Progress table: Fermi velocity and density of crystals of space group R-3m

In this round I calculated Fermi velocity and density for 15 crystals of space group R-3m using VASP with PBEsol, and I list the values here.

```
crystal  mean Fermi velocity (×10⁵ m/s)  density (g/cm³)
IrMo                                6.4            16.37
CdAu                               12.0            14.05
LaPt2Si                             6.2            11.68
AlCu2Pt                             6.3            10.93
LuNbO2                              6.1            10.84
PbBi                               13.3            10.51
Co3Rh                               2.9            10.16
VPbN2                               4.7             9.48
TiRu                                5.2             8.51
ZnPbTe2                             6.1             7.93
Fe2PI                               2.0             7.27
LiCoTe2                             2.7             6.47
VGaSe2                              4.4             5.81
SrZrAs2                             6.0             5.66
NbVSi2                              3.8             5.45
```

Among these results, NbVSi2 has the lowest density (5.45 g/cm³) and IrMo the highest density (16.37 g/cm³). On the whole, a higher density is mostly found in the crystals whose Fermi velocity is higher. The trend fails for SrZrAs2 and Co3Rh. SrZrAs2 leads in Fermi velocity, 6.0 ×10⁵ m/s to 2.9 ×10⁵ m/s, and yet its density of 5.66 g/cm³ is lower than the 10.16 g/cm³ of Co3Rh.